To get a feel for how such data can be read, we start from a table of 18 crystals that contain tin. Their effective electron mass, volume per atom and minimum direct gap were calculated with SCAN in VASP.

<table>
<tr><th>crystal</th><th>structure</th><th>electron mass (mₑ)</th><th>volume per atom (Å³)</th><th>minimum direct gap (eV)</th></tr>
<tr><td>ZnBeSn2As4</td><td>I-42m</td><td>0.121</td><td>23.63</td><td>0.41</td></tr>
<tr><td>ThPdSn</td><td>half-Heusler</td><td>0.280</td><td>25.57</td><td>0.74</td></tr>
<tr><td>Ca3SnSe4</td><td>Pmmm</td><td>0.156</td><td>26.52</td><td>1.57</td></tr>
<tr><td>Si13Sn</td><td>R3</td><td>0.262</td><td>20.84</td><td>1.66</td></tr>
<tr><td>ZrGeSn2Se4S4</td><td>C2</td><td>0.791</td><td>29.75</td><td>1.68</td></tr>
<tr><td>ZrSnO3</td><td>cubic perovskite</td><td>0.265</td><td>14.21</td><td>2.08</td></tr>
<tr><td>ScTaSn2O6</td><td>Fm-3m</td><td>0.265</td><td>13.24</td><td>2.20</td></tr>
<tr><td>ZrGe2SnO8</td><td>Cmmm</td><td>0.321</td><td>10.93</td><td>2.40</td></tr>
<tr><td>KYSn2O6</td><td>Fm-3m</td><td>0.240</td><td>13.00</td><td>2.42</td></tr>
<tr><td>HfGe2SnO8</td><td>Cmmm</td><td>0.298</td><td>10.79</td><td>2.43</td></tr>
<tr><td>HfSn3O8</td><td>P-42m</td><td>0.255</td><td>11.16</td><td>2.44</td></tr>
<tr><td>HfSnO3</td><td>P4mm</td><td>0.327</td><td>13.85</td><td>2.44</td></tr>
<tr><td>HfSnO4</td><td>P-4m2</td><td>0.314</td><td>11.19</td><td>2.76</td></tr>
<tr><td>Ba2ZrSnO6</td><td>P4/mmm</td><td>0.324</td><td>14.47</td><td>3.27</td></tr>
<tr><td>HfSi2SnO8</td><td>Cmmm</td><td>0.409</td><td>9.92</td><td>3.62</td></tr>
<tr><td>HfSnO4</td><td>Cc</td><td>0.910</td><td>28.92</td><td>4.40</td></tr>
<tr><td>TiSnO4</td><td>Cc</td><td>3.949</td><td>23.69</td><td>4.50</td></tr>
<tr><td>BaSrHfSnO6</td><td>F-43m</td><td>0.362</td><td>13.84</td><td>4.83</td></tr>
</table>

There is a clear trend between the minimum direct gap and the effective electron mass. On the whole, the crystals with a larger minimum direct gap also show a larger effective electron mass. We should not expect the rule to hold for every pair. For HfSn3O8 and ZrGeSn2Se4S4, the minimum direct gap values are 2.44 eV and 1.68 eV, so HfSn3O8 has the larger one, but the effective electron mass values are 0.255 mₑ and 0.791 mₑ, and the effective electron mass of HfSn3O8 is smaller. Another case worth looking at is KYSn2O6, whose minimum direct gap of 2.42 eV is larger than the 0.74 eV of ThPdSn, while its effective electron mass of 0.240 mₑ is nevertheless smaller than the 0.280 mₑ we find for ThPdSn.